The table below collects the mean nearest-neighbour distance, maximum atomic spin moment and density for 11 crystals of space group C2/m that contain sulfur, computed with rev-vdW-DF2 in VASP. Unlike the other columns, the mean atomic mass follows from the formula alone.

```
crystal    mean nearest-neighbour distance (Å)  mean atomic mass (u)  max. spin moment of an atom (μB)  density (g/cm³)
MnSb2S4                                  2.527                    61                               4.2              4.5
VMnS3                                    2.234                    40                               3.8              3.6
FeC2S2N2                                 1.424                    25                               3.4              2.5
FePS3                                    2.130                    37                               3.1              3.3
CrPS4                                    2.116                    35                               2.8              2.9
CrPS3                                    2.173                    36                               2.6              3.2
MnBiS3                                   2.408                    72                               2.6              5.5
MnSbS3                                   2.375                    55                               2.5              4.3
Hf2VTe2S4                                2.546                    88                               1.4              6.0
NiPS3                                    2.124                    37                               1.0              3.4
CoC2S2N2                                 1.406                    25                               0.8              2.8
```

Of all the crystals here, Hf2VTe2S4 gives the largest mean nearest-neighbour distance, 2.546 Å, and CoC2S2N2 the smallest mean nearest-neighbour distance, 1.406 Å. On the whole, mean nearest-neighbour distance and mean atomic mass go up together, in the sense that crystals whose mean nearest-neighbour distance is larger mostly have a higher mean atomic mass. Take CrPS3 and NiPS3, though. The mean nearest-neighbour distance of CrPS3 is larger, 2.173 Å to 2.124 Å, but its mean atomic mass, at 36 u, is lower than the 37 u of NiPS3. Similar mean nearest-neighbour distance doesn't mean similar mean atomic mass, as MnSb2S4 (2.527 Å) and Hf2VTe2S4 (2.546 Å) show with a mean atomic mass of 61 u and 88 u respectively.